# Minimum direct gaps of crystals that contain phosphorus

This table holds the calculated minimum direct gaps of 11 crystals that contain phosphorus. The calculations were done in PySCF 2.15.1 at the PBE0 level. The atomic positions and cell shapes were relaxed with PBE first. No calculation is involved in the mean atomic mass. It is fixed by the formula.

```
crystal             minimum direct gap (eV)  mean atomic mass (u)
GaInAsP (P3m1)                         1.22                    73
GaAlP2 (P3m1)                          3.00                    40
BP (zinc blende)                       5.05                    21
In2AsP (P-4m2)                         1.12                    84
YGaP2 (P3m1)                           2.24                    55
BaCu2PI (I4mm)                         2.07                    84
In3SbP2 (I-4m2)                        0.90                    88
Al2SbP (P-4m2)                         1.90                    52
Al3GaSb2P2 (P-4m2)                     2.20                    57
AlInSbP (R3m)                          1.24                    74
BaLiP (P-6m2)                          2.06                    58
```

BP has the largest minimum direct gap of all entries (5.05 eV), while In3SbP2 has the smallest (0.90 eV). In most cases, the crystal with the higher mean atomic mass has the smaller minimum direct gap.

An exception: BaCu2PI has a mean atomic mass of 84 u and GaInAsP one of 73 u, so the mean atomic mass of BaCu2PI is higher. Even so, the minimum direct gap of BaCu2PI (2.07 eV) is larger than that of GaInAsP (1.22 eV). A further case that runs against the tendency: Al3GaSb2P2 has a higher mean atomic mass than Al2SbP (57 u and 52 u), and still its minimum direct gap is larger, at 2.20 eV compared with 1.90 eV for Al2SbP. If you take only the 4 crystals that contain indium, the mean minimum direct gap is 1.12 eV, compared with 2.65 eV for the rest.